# Computed electron affinity and ionisation energy of selected sheets that contain sulfur

Listed are 6 sheets that contain sulfur together with their electron affinity and ionisation energy. The values were calculated in Quantum ESPRESSO with PBE+D2. The calculations start from structures that had already been relaxed at the PBE+D3(BJ) level.

\begin{tabular}{lrrr}
\hline
crystal & form & electron affinity (eV) & ionisation energy (eV) \\
\hline
SnS2 & 2 layers & 5.266 & 6.7 \\
In2SeS & 2 layers & 4.808 & 6.0 \\
GaInS2 & 2 layers & 4.689 & 6.2 \\
GeS2 & 4 layers & 4.504 & 5.6 \\
MoS2 & 5 layers & 4.364 & 5.2 \\
As2S3 & single layer & 3.459 & 5.6 \\
\hline
\end{tabular}

Among the crystals listed, SnS2 has the largest electron affinity, at 5.266 eV, and As2S3 the smallest, at 3.459 eV. Taken as a whole, the data suggest that a higher ionisation energy is usually accompanied by a larger electron affinity. One departure from this pattern concerns GaInS2 and In2SeS. The ionisation energy of GaInS2 is higher (6.2 eV against 6.0 eV), while its electron affinity is smaller (4.689 eV against 4.808 eV).